# Calculated density, formation energy and volume per atom for a set of crystals of space group P-4m2 that contain tungsten

For 6 crystals of space group P-4m2 that contain tungsten, the density, formation energy and volume per atom given here were obtained from calculations with PBE, performed in the unnamed plane-wave code.

| crystal | density (g/cm³) | formation energy (eV/atom) | volume per atom (Å³) |
|---|---|---|---|
| WSiC2 | 8.20 | 0.42 | 11.94 |
| Co3Rh3WMo | 12.15 | -0.09 | 13.07 |
| NbCo3Rh3W | 11.93 | -0.24 | 13.26 |
| TaCo3Rh3W | 13.31 | -0.28 | 13.26 |
| TiCo3Rh3W | 11.47 | -0.33 | 12.97 |
| Hf3WO8 | 10.63 | -2.86 | 11.03 |

As a rule, though with some deviations, the crystals whose volume per atom is larger are also those whose density is higher. A counterexample is provided by WSiC2 and Hf3WO8. With a volume per atom of 11.94 Å³, WSiC2 exceeds the 11.03 Å³ of Hf3WO8 in this respect, yet its density is lower: 8.20 g/cm³, as opposed to 10.63 g/cm³ for Hf3WO8. For any crystal, density follows from two quantities: the mean atomic mass and the volume per atom. Dividing the former, in u, by the latter, in Å³, and multiplying by 1.6605 gives the density in g/cm³.

With PBE, computed volumes tend to exceed the measured ones slightly, which makes the densities slightly too low.